The table below lists the surface energy and mean nearest-neighbour distance of 8 films with (10-10) faces that contain silicon, all of which were calculated with SevenNet-0 in SevenNet 0.13.0.

\begin{tabular}{lrrrr}
\hline
crystal & crystal structure & film & surface energy (J/m²) & mean nearest-neighbour distance (Å) \\
\hline
SiPb(10-10) & wurtzite & 7.7 Å & 0.412 & 2.722 \\
ZrReSi(10-10) & P-62m & 6.0 Å & 2.524 & 2.560 \\
TiReSi(10-10) & P-62m & 7.9 Å & 1.956 & 2.507 \\
Pd2Si(10-10) & P-62m & 11.2 Å & 1.041 & 2.429 \\
Fe2Si(10-10) & P-3m1 & 10.2 Å & 1.740 & 2.335 \\
Si2GeC(10-10) & P6\_3mc & 14.7 Å & 0.383 & 2.020 \\
NbSiC2(10-10) & P6\_3mc & 8.3 Å & 1.842 & 1.900 \\
SiO2(10-10) & P3\_221 & 11.4 Å & 2.314 & 1.592 \\
\hline
\end{tabular}

In this table, the mean nearest-neighbour distance and the surface energy do not seem to be related in any clear way. The mean nearest-neighbour distance ranges from 1.592 Å for SiO2(10-10), which has the smallest mean nearest-neighbour distance, up to 2.722 Å for SiPb(10-10), which has the largest mean nearest-neighbour distance.